Crystals that contain oxygen, computed volume per atom and band gap

Calculated values of volume per atom and band gap for 14 crystals that contain oxygen follow. Method: r2SCAN. Program: VASP. The mean atomic mass requires no calculation beyond the formula.

\begin{tabular}{lrrr}
\hline
crystal & mean atomic mass (u) & volume per atom (Å³) & band gap (eV) \\
\hline
Rb3AuO (Pm-3m) & 93.9 & 33.56 & 0.290 \\
Ta8Ag2O21 (C2/m) & 64.5 & 11.34 & 2.609 \\
ZrHfTa2O8 (Pm) & 63.3 & 11.05 & 0.000 \\
NaLaHf2O6 (Amm2) & 61.5 & 13.57 & 4.258 \\
SrSnO2 (R3m) & 59.6 & 18.67 & 2.199 \\
SrNb2PbO6 (P4/mmm) & 57.7 & 13.27 & 0.000 \\
La3TiO6 (P-62m) & 56.1 & 20.23 & 0.000 \\
HfNb3O8 (Immm) & 48.8 & 11.98 & 0.000 \\
Sr3Zr2RuO9 (P4/mmm) & 46.0 & 13.64 & 0.000 \\
Ge3SnO7 (C2) & 40.8 & 12.01 & 1.744 \\
NaScHfTiO6 (F-43m) & 39.0 & 12.08 & 1.457 \\
V2SbAsO8 (P1) & 35.5 & 12.01 & 1.529 \\
NbFeO4 (P2/c) & 35.5 & 10.89 & 1.320 \\
LiO (Pnma) & 11.5 & 8.02 & 2.564 \\
\hline
\end{tabular}

Across these crystals, the volume per atom does not follow the band gap in any clear way.